**Results for crystals of three elements: band gaps**

Runs with HSE06@PBE in GPAW 26.7.0 give the band gaps of 10 crystals of three elements shown below. A prior relaxation with PBEsol supplies the structures used here. Unlike the other values, the mean atomic mass follows directly from the formula.

| crystal | band gap (eV) | mean atomic mass (u) |
|---|---|---|
| Mg5ZnSe6 (Cmmm) | 1.5 | 55.1 |
| BaCO3 (R3m) | 6.5 | 39.5 |
| HfSnS4 (Pmmn) | 1.7 | 70.9 |
| Zn2Sn3O8 (C2/m) | 3.2 | 47.3 |
| NaLi2F3 (P2_1/m) | 9.7 | 15.6 |
| Al2In3P5 (Cm) | 1.9 | 55.3 |
| Na3IO (Pm-3m) | 3.7 | 42.4 |
| MgTa2O6 (P4_2/mnm) | 4.8 | 53.6 |
| Ga3AsP2 (Cc) | 2.1 | 57.7 |
| CaPbO2 (P-6m2) | 2.5 | 69.8 |

Sorting by band gap roughly reverses the order by mean atomic mass: the larger the band gap, the lower the mean atomic mass, on the whole. Not every pair follows the rule. The band gap of CaPbO2 is larger than that of Mg5ZnSe6, 2.5 eV against 1.5 eV, yet its mean atomic mass, 69.8 u, is higher than that of Mg5ZnSe6, 55.1 u.